Please find below the band gap and surface energy of 11 films that contain phosphorus, which I calculated with PBE in VASP.

```
crystal           crystal structure    film  band gap (eV)  surface energy (J/m²)
Bi4PClO4(010)                  C2/m   5.8 Å            0.0                    0.5
NbP(110)                     I4_1md   7.1 Å            0.0                    2.2
Au2PbP2(110)                   Cmcm  12.7 Å            0.0                    0.3
LaP(001)                  rock salt  18.1 Å            0.0                    0.6
AlGa2SbP2(100)                I-4m2   6.1 Å            0.0                    0.7
Ga5AsP4(100)                   Imm2   5.9 Å            0.5                    0.8
Al2Ga2PN3(110)                 Fmm2   9.5 Å            0.9                    1.7
Al3AsP2(11-20)                 P3m1   9.9 Å            0.9                    0.8
Si2P2O(010)                  Cmc2_1  12.7 Å            1.0                    0.7
Al6As5P(010)                     Cm  12.1 Å            1.1                    0.7
AlIn2As2P(11-20)               P3m1   4.2 Å            1.8                    0.4
```

I see no clear relation between the band gap and the surface energy in this table.